**Calculated distance to the site's neighbours and change in volume per atom of sulfur-doped crystals that contain bromine**

All values in the table were calculated with PBE+D3(BJ) using VASP 6.6.1. They cover the distance to the site's neighbours and change in volume per atom of 13 sulfur-doped crystals that contain bromine.

\begin{tabular}{lrrrr}
\hline
crystal & crystal structure & defect & mean distance to neighbours (Å) & change in volume (\%) \\
\hline
BiSbSe2Br2 & P2\_1/m & S-doped, cell of 24 atoms & 2.625 & -0.88 \\
IrRuBr6 & P-31m & S-doped, cell of 24 atoms & 2.233 & -0.91 \\
RuBr3 & P6\_3/mcm & S-doped, cell of 24 atoms & 2.205 & -0.93 \\
Ti2BrN2Cl & R3m & S-doped, cell of 24 atoms & 2.684 & -1.01 \\
AuBr & P4\_2/ncm & S-doped, +1.2\% biaxial strain in the (001) plane, cell of 32 atoms & 2.270 & -1.15 \\
Sr2CuBr2O2 & I4/mmm & S-doped, cell of 35 atoms & 2.809 & -1.47 \\
SnPb2I4Br2 & P3m1 & S-doped, cell of 36 atoms & 2.783 & -1.52 \\
CdHgBr4 & P-4m2 & S-doped, +0.75\% biaxial strain in the (001) plane, cell of 24 atoms & 2.446 & -1.97 \\
MgCdI2Br2 & Pmm2 & S-doped, cell of 24 atoms & 2.479 & -2.25 \\
CuIBr & P-4m2 & S-doped, cell of 24 atoms & 2.151 & -2.35 \\
NiIBr & R3m & S-doped, cell of 24 atoms & 2.304 & -2.35 \\
CdHgI2Br2 & P-4m2 & S-doped, cell of 24 atoms & 2.492 & -2.41 \\
PtPBr & P3m1 & S-doped, cell of 27 atoms & 2.424 & -4.41 \\
\hline
\end{tabular}

Distance to the site's neighbours and change in volume per atom show no consistent trend with respect to each other here.